The data set covers 7 point defects in crystals that contain silicon. Their density of states near the Fermi level and maximum atomic spin moment are computed values, from r2SCAN calculations run in VASP.

| crystal | crystal structure | defect | DOS within 0.4 eV of the Fermi level (states/eV per atom) | max. spin moment of an atom (μB) |
|---|---|---|---|---|
| ScVSi2S2 | P4mm | In-doped, cell of 24 atoms | 0.3 | 1.6 |
| Co7RuSi8 | R3 | Si vacancy (site 4 of 4), cell of 31 atoms | 0.4 | 0.9 |
| CrCo2Si | Heusler | Nb-doped, cell of 32 atoms | 0.4 | 2.3 |
| MnSi | P2_13 | Mn vacancy, cell of 31 atoms | 0.4 | 2.5 |
| CoNiPt2Si2 | R3m | 25% Zn | 0.5 | 1.2 |
| CoSi | CsCl type | Zn-doped, cell of 32 atoms | 0.5 | 0.9 |
| Co3Si | P6_3/mmc | Mn-doped, cell of 24 atoms | 0.9 | 3.1 |

There is no discernible trend connecting density of states near the Fermi level with maximum atomic spin moment in this set.